Calculated formation energy and band gap of crystals that contain scandium

Calculations with r2SCAN+D3(BJ) in VASP gave the formation energy and band gap of the 8 crystals that contain scandium shown below. Unlike the other columns, the mean atomic mass requires no calculation, only the formula.

| crystal | formation energy (eV/atom) | band gap (eV) | mean atomic mass (u) |
|---|---|---|---|
| ScHO2 (P6_3/mmc) | -2.811 | 4.22 | 19.5 |
| ScInS3 (P3m1) | -1.346 | 1.85 | 51.2 |
| ScB7N8 (Cm) | -1.241 | 1.43 | 14.5 |
| ScInSe3 (P3m1) | -1.137 | 1.35 | 79.3 |
| ScB5N6 (P-62m) | -1.128 | 2.80 | 15.3 |
| Sc8TeSe3 (P3m1) | -1.055 | 0.00 | 60.3 |
| ScInTe3 (P3m1) | -0.716 | 0.57 | 108.5 |
| Sc3B5N8 (P3m1) | -0.542 | 0.00 | 18.8 |

Crystals with a higher formation energy tend to have a smaller band gap. The trend does not hold for ScB5N6 against ScB7N8. Although ScB5N6 has a higher formation energy, -1.128 eV/atom compared with -1.241 eV/atom, its band gap of 2.80 eV is larger than the 1.43 eV of ScB7N8.